For 16 crystals of the WC type, the degree of spin polarisation near the Fermi level and lattice parameter a were calculated with PBEsol in Quantum ESPRESSO and collected in the table below.

| crystal | degree of spin polarisation (%) | a (Å) |
|---|---|---|
| VMn | 6.4 | 2.53 |
| CuRh | 9.5 | 2.62 |
| NbCo | 11.8 | 2.76 |
| FeCo | 19.2 | 2.42 |
| NiCu | 24.7 | 2.46 |
| FeCu | 35.7 | 2.48 |
| HfV | 45.9 | 3.02 |
| FePt | 48.9 | 2.69 |
| NiAg | 55.1 | 2.69 |
| CoPt | 62.7 | 2.68 |
| ZnCo | 64.7 | 2.55 |
| CoCu | 68.2 | 2.46 |
| CoNi | 69.8 | 2.45 |
| CoPd | 73.3 | 2.66 |
| NiPt | 75.5 | 2.68 |
| NiPd | 82.8 | 2.66 |

HfV showed the largest lattice parameter a in the table (3.02 Å), while the smallest lattice parameter a, 2.42 Å, was found for FeCo. Between the lattice parameter a and the degree of spin polarisation near the Fermi level, the table revealed no consistent tendency. Where a single element was replaced by the one below it in its group, the lattice parameter a increased each time (CoNi 2.45 Å, CoPd 2.66 Å, CoPt 2.68 Å). VMn and ZnCo had nearly the same lattice parameter a, 2.53 Å and 2.55 Å, but clearly different values of degree of spin polarisation near the Fermi level, 6.4 % and 64.7 %.